## Change in volume per atom, density of states near the Fermi level and distance to the site's neighbours across point defects in crystals that contain nickel

Each row holds one of 17 point defects in crystals that contain nickel, with its change in volume per atom, density of states near the Fermi level and distance to the site's neighbours as calculated by PBEsol in VASP 6.6.1.

<table>
<tr><th>crystal</th><th>crystal structure</th><th>defect</th><th>change in volume (%)</th><th>DOS within 0.4 eV of the Fermi level (states/eV per atom)</th><th>mean distance to neighbours (Å)</th></tr>
<tr><td>ZrNi2</td><td>cubic Laves</td><td>25% Ti</td><td>-2.599</td><td>1.09</td><td>2.8351</td></tr>
<tr><td>CoNi3PdPt3</td><td>P-4m2</td><td>16.7% Cu</td><td>-1.796</td><td>1.28</td><td>2.6643</td></tr>
<tr><td>NaNiO2</td><td>C2/m</td><td>25% N</td><td>-1.652</td><td>0.28</td><td>1.9136</td></tr>
<tr><td>MgNi2Sb</td><td>Heusler</td><td>Ge-doped, cell of 32 atoms</td><td>-1.461</td><td>0.46</td><td>2.5108</td></tr>
<tr><td>Al4NiRu</td><td>R-3m</td><td>Cu-doped, cell of 24 atoms</td><td>-0.474</td><td>0.46</td><td>2.5168</td></tr>
<tr><td>Al3CoNiRu</td><td>P3m1</td><td>Si-doped, cell of 36 atoms</td><td>-0.419</td><td>0.47</td><td>2.6513</td></tr>
<tr><td>AlNi</td><td>CsCl type</td><td>12.5% Zn</td><td>-0.202</td><td>0.48</td><td>2.4935</td></tr>
<tr><td>Ni7Ag</td><td>Fm-3m</td><td>14.3% Co</td><td>0.060</td><td>1.47</td><td>2.5092</td></tr>
<tr><td>Al3Ni2</td><td>R-3m</td><td>12.5% Cu</td><td>0.487</td><td>0.61</td><td>2.6232</td></tr>
<tr><td>NiSbS</td><td>P2_13</td><td>12.5% Pb</td><td>0.561</td><td>0.46</td><td>2.6387</td></tr>
<tr><td>HfCoNiSi2</td><td>C2/m</td><td>Ge-doped, cell of 30 atoms</td><td>0.638</td><td>0.63</td><td>2.2976</td></tr>
<tr><td>FeNi</td><td>P4/mmm</td><td>12.5% Cu</td><td>0.683</td><td>0.81</td><td>2.4937</td></tr>
<tr><td>Fe2Ni5Pt</td><td>Cmmm</td><td>12.5% Ru</td><td>0.858</td><td>0.99</td><td>2.5427</td></tr>
<tr><td>CaNiH3</td><td>cubic perovskite</td><td>Pb-doped, cell of 40 atoms</td><td>1.075</td><td>0.18</td><td>2.5938</td></tr>
<tr><td>Ni3PtSi2Ge2</td><td>Pm</td><td>16.7% Cu</td><td>1.437</td><td>0.33</td><td>2.6380</td></tr>
<tr><td>NiS</td><td>NiAs type</td><td>8.33% Au</td><td>3.722</td><td>0.70</td><td>2.5523</td></tr>
<tr><td>AlNiCu2</td><td>P2/m</td><td>25% Au, +3.6% biaxial strain in the (010) plane</td><td>4.150</td><td>0.46</td><td>2.6202</td></tr>
</table>

In these data, the distance to the site's neighbours does not follow the density of states near the Fermi level in any clear way. ZrNi2 with 25% Ti has the largest distance to the site's neighbours in the table, at 2.8351 Å, and NaNiO2 with 25% N has the smallest, at 1.9136 Å.